### Surface energy and mean nearest-neighbour distance of films with (110) faces: Calculated Values

This table covers 15 films with (110) faces. Their surface energy and mean nearest-neighbour distance come from PBE calculations run in VASP 6.6.1.

| crystal | crystal structure | film | surface energy (J/m²) | mean nearest-neighbour distance (Å) |
|---|---|---|---|---|
| ScAuGe(110) | half-Heusler | 4.4 Å | 1.193 | 2.655 |
| ZnAu(110) | CsCl type | 9.0 Å | 0.694 | 2.737 |
| AlCu(110) | P4/mmm | 6.2 Å | 1.140 | 2.595 |
| AlInCu(110) | half-Heusler | 8.6 Å | 0.854 | 2.621 |
| ZnNi2Cu(110) | Heusler | 4.0 Å | 1.540 | 2.447 |
| AlW2Si3(110) | P4mm | 9.1 Å | 2.203 | 2.583 |
| Si2N2O(110) | Cmc2_1 | 14.2 Å | 1.810 | 1.667 |
| InAlN2(110) | I-42d | 6.7 Å | 1.693 | 1.914 |
| NbNiSi(110) | half-Heusler | 6.0 Å | 1.861 | 2.397 |
| Mg4CdAg5(110) | P4/mmm | 4.8 Å | 0.728 | 2.840 |
| VNiSi(110) | half-Heusler | 3.9 Å | 1.954 | 2.272 |
| TaC(110) | rock salt | 9.5 Å | 3.173 | 2.173 |
| Ni3Sn2Sb2(110) | C2/m | 7.7 Å | 0.831 | 2.550 |
| LiSi2N3(110) | Cmc2_1 | 4.6 Å | 1.622 | 1.731 |
| InAs(110) | zinc blende | 6.5 Å | 0.482 | 2.670 |

Crystals with a larger mean nearest-neighbour distance mostly have a lower surface energy. Compare AlW2Si3(110) with LiSi2N3(110): the mean nearest-neighbour distance is 2.583 Å against 1.731 Å, while the surface energy is 2.203 J/m² against 1.622 J/m², so AlW2Si3(110) has the higher surface energy despite the larger mean nearest-neighbour distance.

The largest mean nearest-neighbour distance in the table belongs to Mg4CdAg5(110), at 2.840 Å, and the smallest to Si2N2O(110), at 1.667 Å. AlW2Si3(110) and Ni3Sn2Sb2(110) match closely in mean nearest-neighbour distance (2.583 Å, 2.550 Å) yet not in surface energy (2.203 J/m², 0.831 J/m²).